# Calculated lattice parameter a and minimum direct gap of crystals with the zinc-blende structure

For 7 crystals with the zinc-blende structure, the table gives the lattice parameter a and minimum direct gap as calculated with PBE+D4 in CP2K.

```
crystal  a (Å)  minimum direct gap (eV)
BP       4.500                      3.5
ZnS      5.389                      2.1
BAs      4.771                      3.3
CdTe     6.551                      0.7
GaAs     5.683                      0.4
MgTe     6.473                      2.2
AlAs     5.672                      2.0
```

Crystals with a larger minimum direct gap mostly have a smaller lattice parameter a. The tendency does not hold for MgTe and AlAs. With 2.2 eV against 2.0 eV, MgTe has the larger minimum direct gap, yet its lattice parameter a (6.473 Å) is larger than that of AlAs (5.672 Å).